# Poisson's ratio, elastic constant C44 and longitudinal speed of sound of crystals of three elements

The table lists Poisson's ratio, elastic constant C44 and longitudinal speed of sound for 13 crystals of three elements, calculated with HSE06 in VASP.

| crystal | structure | Poisson's ratio | C44 (GPa) | longitudinal speed of sound (km/s) |
|---|---|---|---|---|
| B2PN | P-4m2 | 0.14 | 266.2 | 13.068 |
| B2SbAs | P-4m2 | 0.16 | 129.5 | 6.891 |
| NbCoSi | half-Heusler | 0.26 | 122.7 | 7.421 |
| KTaO3 | cubic perovskite | 0.24 | 110.1 | 7.530 |
| SrSnO3 | cubic perovskite | 0.25 | 91.2 | 6.884 |
| HfIrSb | half-Heusler | 0.29 | 90.1 | 4.671 |
| NaTaO3 | cubic perovskite | 0.26 | 87.7 | 7.503 |
| LiTaO3 | cubic perovskite | 0.28 | 76.3 | 7.614 |
| TaAgO3 | cubic perovskite | 0.30 | 72.9 | 6.392 |
| CsZnSb | P-6m2 | 0.22 | 10.4 | 3.173 |
| K2PtCl6 | Fm-3m | 0.27 | 8.4 | 2.650 |
| Rb2PtCl6 | Fm-3m | 0.26 | 7.5 | 2.348 |
| CsPbBr3 | cubic perovskite | 0.31 | 4.6 | 2.620 |

A higher longitudinal speed of sound generally goes with a higher elastic constant C44, though not in every case. Compare LiTaO3 and B2SbAs: longitudinal speed of sound is 7.614 km/s and 6.891 km/s, elastic constant C44 is 76.3 GPa and 129.5 GPa. So LiTaO3 has the higher longitudinal speed of sound but the lower elastic constant C44. The highest elastic constant C44 in the table belongs to B2PN (266.2 GPa), the lowest to CsPbBr3 (4.6 GPa). Down the group, elastic constant C44 rises at each step: LiTaO3 76.3 GPa, NaTaO3 87.7 GPa, KTaO3 110.1 GPa.